## Crystals that contain aluminium, calculated Poisson's ratio, volume per atom and minimum optical phonon frequency

Calculated values (SevenNet-0+D3(BJ), SevenNet 0.13.0) of the Poisson's ratio, volume per atom and minimum optical phonon frequency are listed for 10 crystals that contain aluminium.

| crystal | Poisson's ratio | volume per atom (Å³) | min. optical phonon at Γ (cm⁻¹) |
|---|---|---|---|
| AlGaIn2O6 (R-3) | 0.2807 | 10.712 | 93.2 |
| ScAlIn2O6 (C2/m) | 0.3003 | 11.201 | 28.5 |
| LuAl2GaO6 (C2/m) | 0.2848 | 11.444 | 97.2 |
| Ba2TaAlO6 (P4/mmm) | 0.2319 | 12.961 | 99.5 |
| AlGa4As4P (R3m) | 0.3185 | 22.279 | 41.7 |
| Al3Ga4As7 (P1) | 0.3098 | 22.839 | 75.1 |
| Al3Ga4As7 (C2) | 0.3096 | 22.839 | 73.2 |
| AlAuSe2 (Pmn2_1) | 0.3046 | 23.505 | 30.1 |
| Al2SbAs (Pmm2) | 0.3435 | 25.629 | 41.6 |
| Al5Sb4As (Imm2) | 0.3490 | 27.673 | 50.7 |

Al5Sb4As has the largest volume per atom in the table, 27.673 Å³, and AlGaIn2O6 the smallest, 10.712 Å³. The Poisson's ratio tends to be higher where the volume per atom is larger. This does not hold for AlAuSe2 and AlGa4As4P. The volume per atom of AlAuSe2, 23.505 Å³, exceeds the 22.279 Å³ of AlGa4As4P, but the Poisson's ratio of AlAuSe2 is lower: 0.3046 against 0.3185. The tendency fails for Ba2TaAlO6 and ScAlIn2O6 too: with 12.961 Å³ against 11.201 Å³, Ba2TaAlO6 has the larger volume per atom, but with 0.2319 against 0.3003, its Poisson's ratio is lower than that of ScAlIn2O6. For the 4 crystals that contain oxygen, the volume per atom averages 11.579 Å³. For the remaining crystals it averages 24.127 Å³.